This table holds calculated density, mean nearest-neighbour distance, band gap and formation energy for 10 crystals of space group I-42m. The method was WC, and the program was SIESTA.

| crystal | density (g/cm³) | mean nearest-neighbour distance (Å) | band gap (eV) | formation energy (eV/atom) |
|---|---|---|---|---|
| Cu2HgGeTe4 | 6.59 | 2.6109 | 0.0 | −0.0064 |
| Au2HgSiSe4 | 7.70 | 2.4438 | 0.0 | −0.0199 |
| Cu2HgSnS4 | 5.62 | 2.3491 | 0.0 | −0.3555 |
| MnCu2SnS4 | 4.45 | 2.3214 | 0.0 | −0.4139 |
| NiCu2SnS4 | 4.80 | 2.2445 | 0.0 | −0.3302 |
| RbScRu2O6 | 6.18 | 2.0515 | 0.0 | −1.6901 |
| KScRu2O6 | 5.64 | 2.0347 | 0.0 | −1.7415 |
| NaScRu2O6 | 5.55 | 2.0113 | 0.0 | −1.7359 |
| LiScRu2O6 | 5.40 | 1.9961 | 0.0 | −1.7254 |
| BeHg3O4 | 10.09 | 1.8840 | 0.0 | −0.9381 |

A higher formation energy usually goes with a larger mean nearest-neighbour distance in this table. BeHg3O4 goes against this. Its formation energy is higher than that of KScRu2O6 (−0.9381 eV/atom against −1.7415 eV/atom). Yet its mean nearest-neighbour distance is smaller (1.8840 Å against 2.0347 Å).

Calculations of this kind do not show whether all of these crystals can be made. Some of them exist only on paper.